For 9 sheets that contain cadmium we calculated the band gap and ionisation energy with PBE in GPAW, and the results are in the table below. The crystal structures had been relaxed with PBEsol before these calculations.

```
crystal,band gap (eV),ionisation energy (eV)
MnCdBr3Cl,1.73,5.96
CdBiS2Cl,1.31,5.90
MnCdBr4,1.64,5.91
MgCdCl4,4.39,7.90
MnCdBr2Cl2,1.86,6.10
MnCdCl4,1.94,6.20
CdBiClO2,3.21,6.83
MgCdBr4,3.71,7.19
CdBiSe2Cl,0.80,5.66
```

Ranking the crystals by band gap gives exactly the ranking by ionisation energy, with no crystal out of place.